For 13 crystals of space group Cm, the formation energy, density and volume per atom were calculated with PET-OMAD-S, using UPET 0.3.1. The results are collected in the table that follows. The mean atomic mass is included for reference. It depends only on the formula and not on any calculation.

```
crystal,formation energy (eV/atom),density (g/cm³),volume per atom (Å³),mean atomic mass (u)
ZrSi2Ge2C,0.106,4.8,17.72,51
Ba3Pd6Sb2AsP3,-0.754,7.4,21.79,97
Si4GeSnC6,0.088,4.5,11.47,31
NaLuC4,0.409,4.6,14.82,41
Y3Al2GaIn2N8,-0.876,6.4,11.88,46
Nb4As3P,-0.832,7.8,16.80,78
Ga4PN3,-0.069,5.4,13.63,44
ZnBeHgTe3,-0.279,6.6,27.71,110
SiGe2C2,0.714,4.9,13.33,39
Al3InAs4,-0.357,4.3,24.12,62
Al2InBi2As,-0.024,6.0,30.29,110
Ga3SbAs2,-0.225,5.4,24.59,80
CdPb4Te2Se3,-0.441,8.2,28.96,143
```

A higher mean atomic mass usually goes along with a higher density, although the pattern is not strict. One departure from the rule concerns Al3InAs4 and SiGe2C2. Although Al3InAs4 has the higher mean atomic mass (62 u, compared with 39 u), its density of 4.3 g/cm³ is lower than the 4.9 g/cm³ of SiGe2C2. The atoms of Al3InAs4 are heavier than those of SiGe2C2, yet Al3InAs4 is the less dense crystal. The reason is its larger volume per atom, 24.12 Å³ compared with 13.33 Å³. Averaged over the 4 crystals that contain carbon, the density is 4.7 g/cm³. For the remainder, the average is 6.4 g/cm³. The highest density in the table belongs to CdPb4Te2Se3 (8.2 g/cm³), the lowest to Al3InAs4 (4.3 g/cm³).